# A comparison of density of states near the Fermi level, change in volume per atom and distance to the site's neighbours in point defects in crystals that contain selenium

The table below lists the density of states near the Fermi level, change in volume per atom and distance to the site's neighbours of 7 point defects in crystals that contain selenium. All values were calculated with PBE in VASP 6.6.1.

| crystal | crystal structure | defect | DOS within 0.4 eV of the Fermi level (states/eV per atom) | change in volume (%) | mean distance to neighbours (Å) |
|---|---|---|---|---|---|
| PdSe2 | Pa-3 | 25% Co | 0.622 | -5.4 | 2.433 |
| CdPd5Se | P4/mmm | 10% Pt | 0.380 | 0.1 | 2.831 |
| AgSnSe2 | R-3m | 14.3% Ti | 0.308 | -0.8 | 2.634 |
| MgCdSn2Se4 | Cmmm | 12.5% Cl | 0.165 | 2.1 | 3.035 |
| Cu2SeS | P3m1 | 11.1% Sb | 0.360 | 0.3 | 2.552 |
| InCuSe2 | R3m | 7.14% I | 0.231 | 2.7 | 3.022 |
| Ti3SeS2 | P-6m2 | Hf-doped, cell of 24 atoms | 0.360 | 1.4 | 2.593 |

In most cases, a crystal with a larger change in volume per atom has a lower density of states near the Fermi level. Cu2SeS with 11.1% Sb and AgSnSe2 with 14.3% Ti go against this tendency. Cu2SeS with 11.1% Sb has the larger change in volume per atom of the two (0.3 % against -0.8 %), but its density of states near the Fermi level (0.360 states/eV per atom) is higher than that of AgSnSe2 with 14.3% Ti (0.308 states/eV per atom).